Calculated volume per atom and c-axis lattice thermal conductivity at 300 K of crystals of three elements

Here you will find 18 crystals of three elements with their volume per atom and c-axis lattice thermal conductivity at 300 K, each value calculated using PET-OMat-S as implemented in UPET 0.3.1.

\begin{tabular}{lrrr}
\hline
crystal & structure & volume per atom (Å³) & c-axis lattice thermal conductivity at 300 K (W/(m K)) \\
\hline
MgZn2Te3 & I-4m2 & 31.2 & 8 \\
MgZn3Te4 & P3m1 & 30.8 & 8 \\
Al3GaSb4 & P3m1 & 30.2 & 19 \\
Ca2PI & R-3m & 30.0 & 2 \\
GaIn3As4 & P3m1 & 28.2 & 12 \\
GaIn2As3 & I-4m2 & 27.7 & 11 \\
AlIn2P3 & I-4m2 & 24.4 & 23 \\
Zn2CdS3 & I-4m2 & 22.0 & 11 \\
Zn2SeS & P-4m2 & 21.9 & 15 \\
Zn2SeS & I-42d & 21.8 & 15 \\
Ga3AsP2 & I-4m2 & 21.8 & 26 \\
Al2Ga3P5 & R3m & 20.9 & 29 \\
GaBAs2 & R3m & 18.7 & 31 \\
Ga3P2N & I-4m2 & 17.5 & 24 \\
AlBP2 & R3m & 16.2 & 65 \\
MgSnN2 & R-3m & 11.6 & 10 \\
Al2CO & I-42d & 11.4 & 34 \\
Al2BN3 & I-4m2 & 9.0 & 29 \\
\hline
\end{tabular}

As a rough rule in this set, the higher the c-axis lattice thermal conductivity at 300 K, the smaller the volume per atom, with some pairs breaking the pattern. The trend does not hold for AlIn2P3 compared with MgSnN2. Although AlIn2P3 has the higher c-axis lattice thermal conductivity at 300 K, 23 W/(m K) against 10 W/(m K), its volume per atom of 24.4 Å³ is larger than the 11.6 Å³ of MgSnN2. Of all entries, AlBP2 has the highest c-axis lattice thermal conductivity at 300 K (65 W/(m K)) and Ca2PI has the lowest c-axis lattice thermal conductivity at 300 K (2 W/(m K)).